Computed band gaps of crystals that contain indium

Below are 8 crystals that contain indium. Their band gaps come from calculations with r2SCAN, run in VASP. The atomic positions and cell shapes had already been relaxed with PBE. The present calculations start from those structures. One column needs no calculation at all. The mean atomic mass comes straight from the chemical formula.

| crystal | band gap (eV) | mean atomic mass (u) |
|---|---|---|
| AlIn2SbAs2 (P3m1) | 0.0 | 88.0 |
| ScInN2 (C2/m) | 1.6 | 46.9 |
| AlGaInSb3 (Cm) | 0.3 | 96.1 |
| CsZr2InO6 (P4/mmm) | 0.5 | 52.6 |
| InCu2 (P6_3/mmc) | 0.0 | 80.6 |
| YAl2InN4 (Pmm2) | 0.9 | 39.2 |
| In3SbAs2 (I-4m2) | 0.0 | 102.7 |
| Li2GaInO4 (P-6m2) | 2.5 | 32.8 |

Most crystals with a higher mean atomic mass have a smaller band gap. This is a tendency, not a strict rule. AlGaInSb3 and InCu2 go against this tendency. AlGaInSb3 has the higher mean atomic mass of the two (96.1 u and 80.6 u), but its band gap of 0.3 eV is larger than that of InCu2, which is 0.0 eV. It helps to look at a subset. Among the crystals, 3 contain antimony. Their mean band gap is 0.1 eV, against 1.1 eV for the remaining ones.